The table lists the substitution energy, density of states near the Fermi level and distance to the site's neighbours of 14 point defects in crystals that contain gallium, calculated with r2SCAN in the unnamed code.

```
crystal      crystal structure                      defect  substitution energy (eV)  DOS within 0.4 eV of the Fermi level (states/eV per atom)  mean distance to neighbours (Å)
La3Ga2In3Tl                 P3  Pb-doped, cell of 27 atoms                     0.000                                                        0.5                            3.285
ThGaIr                   P-62m  Cu-doped, cell of 27 atoms                     1.587                                                        0.6                            2.949
GaInSb2                     Cm  Zn-doped, cell of 32 atoms                     0.082                                                        0.4                            2.879
GaPt5P                  P4/mmm  Ag-doped, cell of 28 atoms                     1.655                                                        0.3                            2.841
Mg2Ga3Ru                  R-3m  Zn-doped, cell of 24 atoms                    −0.039                                                        0.4                            2.803
Zr5Ga3O               P6_3/mcm  Sn-doped, cell of 36 atoms                     1.925                                                        0.5                            2.773
MnGaGe                  P4/nmm  As-doped, cell of 24 atoms                    −0.168                                                        0.4                            2.731
Cr3Ga                    Pm-3n   V-doped, cell of 32 atoms                    −0.691                                                        0.6                            2.659
Al2GaCo3                P4/mmm  Hg-doped, cell of 24 atoms                     2.453                                                        0.5                            2.565
GaNi                 CsCl type  Li-doped, cell of 32 atoms                     0.156                                                        0.4                            2.534
GaFe3                    Fm-3m  Ni-doped, cell of 32 atoms                     0.332                                                        0.8                            2.493
YGa3Pt                   I-4m2  Zn-doped, cell of 25 atoms                     0.365                                                        0.4                            2.491
GaB2Sb2As                 P3m1  Zn-doped, cell of 24 atoms                    −2.034                                                        0.1                            2.461
Ga2AsN                     R3m   C-doped, cell of 28 atoms                     0.909                                                        0.1                            2.053
```

The substitution energy is highest for Hg-doped Al2GaCo3, with 2.453 eV, and lowest for Zn-doped GaB2Sb2As, with −2.034 eV. The density of states near the Fermi level does not follow the substitution energy in any evident manner here.

Defect energies are stated for neutral defects, with atoms exchanged against the pure elements.